# Calculated volume per atom and density of states near the Fermi level for crystals that contain nickel

The table below lists the volume per atom and density of states near the Fermi level of 12 crystals that contain nickel, all calculated with vdW-DF-cx in SIESTA 5.4.2.

| crystal | volume per atom (Å³) | DOS within 0.2 eV of the Fermi level (states/eV per atom) |
|---|---|---|
| Zr2Ni (I4/mcm) | 17.81 | 1.05 |
| MnNi (CsCl type) | 11.98 | 0.77 |
| NbNi3 (Pmmn) | 12.00 | 0.66 |
| LuNi2Sn (Heusler) | 15.92 | 0.65 |
| HfNi2 (cubic Laves) | 13.40 | 0.65 |
| NiSBr (Pmmn) | 19.04 | 0.58 |
| Al3NiRhIr (P3m1) | 13.07 | 0.54 |
| TlNiSb2 (P-4m2) | 29.40 | 0.44 |
| Co2NiSn6 (P-3m1) | 19.88 | 0.43 |
| Zn2NiCu (Pmmm) | 11.98 | 0.38 |
| SrTiNi2Sb2 (R3m) | 20.98 | 0.25 |
| Co2NiSi6 (P-3m1) | 12.91 | 0.23 |

The highest density of states near the Fermi level in the table belongs to Zr2Ni (1.05 states/eV per atom). The lowest belongs to Co2NiSi6 (0.23 states/eV per atom). For these crystals, knowing the volume per atom doesn't tell you much about the density of states near the Fermi level.